## Maximum shift of a host atom, defect formation energy and outward shift of the neighbours for a set of sulfur vacancies in crystals that contain sulfur

The maximum shift of a host atom, defect formation energy and outward shift of the neighbours listed here for 17 sulfur vacancies in crystals that contain sulfur are calculated values (MACE-MPA-0+D3(BJ), MACE).

| crystal | crystal structure | defect | max. shift of a host atom (Å) | defect formation energy (eV) | mean outward shift of neighbours (Å) |
|---|---|---|---|---|---|
| CdHgS2 | P3m1 | S vacancy (site 5 of 6), cell of 35 atoms | 1.1 | 2.213 | -0.427 |
| CdS | zinc blende | S vacancy, cell of 31 atoms | 0.6 | 1.427 | -0.368 |
| MgHgS2 | R3m | S vacancy (next to 3 Hg and 1 Mg), cell of 27 atoms | 0.7 | 1.772 | -0.368 |
| WMoTe2S2 | P3m1 | S vacancy (next to 3 W), cell of 23 atoms | 0.2 | 3.825 | -0.117 |
| Bi4Te3S3 | C2/m | S vacancy (6-fold site), cell of 29 atoms | 0.1 | 2.069 | -0.053 |
| W2TeS3 | P3m1 | S vacancy (site 3 of 3), cell of 23 atoms | 0.0 | 3.610 | -0.020 |
| MoS2 | P6_3/mmc | S vacancy, +0.75% biaxial strain in the (0001) plane, cell of 23 atoms | 0.1 | 1.560 | -0.013 |
| WMoSe2S2 | P-6m2 | S vacancy, −1.5% biaxial strain in the (0001) plane, cell of 23 atoms | 0.1 | 3.507 | 0.008 |
| MgZn2Cd3S6 | P3m1 | S vacancy (site 1 of 6), cell of 35 atoms | 0.8 | 3.434 | 0.010 |
| MoSeS | P3m1 | S vacancy (site 4 of 4), cell of 35 atoms | 0.1 | 3.168 | 0.024 |
| WMoSeS3 | P3m1 | S vacancy (site 2 of 6), cell of 35 atoms | 0.0 | 3.603 | 0.035 |
| Mo2Se3S | P-3m1 | S vacancy, cell of 35 atoms | 0.1 | 3.173 | 0.036 |
| Sn2Se3S | P3m1 | S vacancy, cell of 23 atoms | 0.6 | 1.637 | 0.072 |
| HfSeS | P3m1 | S vacancy (site 2 of 3), cell of 35 atoms | 0.1 | 3.848 | 0.126 |
| Cu2ZnSnS4 | I-42m | S vacancy, cell of 31 atoms | 0.9 | 2.083 | 0.299 |
| TiS2 | – | S vacancy, sheet, cell of 47 atoms | 0.4 | -0.387 | 0.349 |
| Ti2Sn3Se4S6 | P3m1 | S vacancy (site 2 of 6), cell of 44 atoms | 0.4 | 2.239 | 0.379 |

No crystal in the table exceeds the S vacancy in Ti2Sn3Se4S6 in outward shift of the neighbours (0.379 Å), and none falls below the S vacancy in CdHgS2 (-0.427 Å). The table shows no clear relation between maximum shift of a host atom and outward shift of the neighbours. If the table is split, the 3 crystals that contain cadmium come to a mean outward shift of the neighbours of -0.262 Å, the rest to 0.054 Å. Defect energies are given for neutral defects, with atoms exchanged with the pure elements.